Below you find the volume per atom, density and density of states near the Fermi level for 19 crystals of space group Imm2. The numbers are calculated values. We used LDA in CP2K. Keep in mind that these calculations do not show whether every crystal here can be made. Some of them exist only on paper.

```
crystal	volume per atom (Å³)	density (g/cm³)	DOS within 0.2 eV of the Fermi level (states/eV per atom)
GeSn	27.27	5.83	0.067
SiGe5Sn4	25.85	5.56	0.055
Si3Ge3Sn4	25.20	5.12	0.038
SiGe3Sn2	24.93	5.37	0.030
Si2GeSn2	24.86	4.89	0.043
Si3Sn2	24.40	4.38	0.054
Ga2BSb2As	22.20	5.84	0.071
Cu2GeSe3	20.75	5.82	0.145
AlIn2As2N	20.62	5.64	0.095
ZrSi2Ge2C	18.60	4.53	0.141
Si4SnC	17.74	3.79	0.219
Si4GeC	16.45	3.31	0.028
Bi3N5	14.81	9.77	0.252
Ge2C	14.30	6.09	0.066
Ge3C2	13.40	6.00	0.146
Si5Ge2C3	13.04	4.10	0.134
VCrP2	12.12	5.65	0.583
Ti3MoN2	11.91	6.22	0.673
Ti2VMoN2	11.43	6.55	0.722
```

The density of states near the Fermi level and the volume per atom mostly move in opposite directions here. Where the density of states near the Fermi level is higher, the volume per atom is usually smaller. Take GeSn and Si4GeC. The density of states near the Fermi level of GeSn is higher, 0.067 states/eV per atom against 0.028 states/eV per atom. But its volume per atom is larger, 27.27 Å³ against 16.45 Å³. Also look at Cu2GeSe3 and Ge2C. With 0.145 states/eV per atom, Cu2GeSe3 has a higher density of states near the Fermi level than Ge2C, which has 0.066 states/eV per atom. The volume per atom does not follow. It is 20.75 Å³ for Cu2GeSe3 and 14.30 Å³ for Ge2C. So the volume per atom of Cu2GeSe3 is larger. The 7 crystals that contain tin have a mean volume per atom of 24.32 Å³. For the others the mean is 15.80 Å³.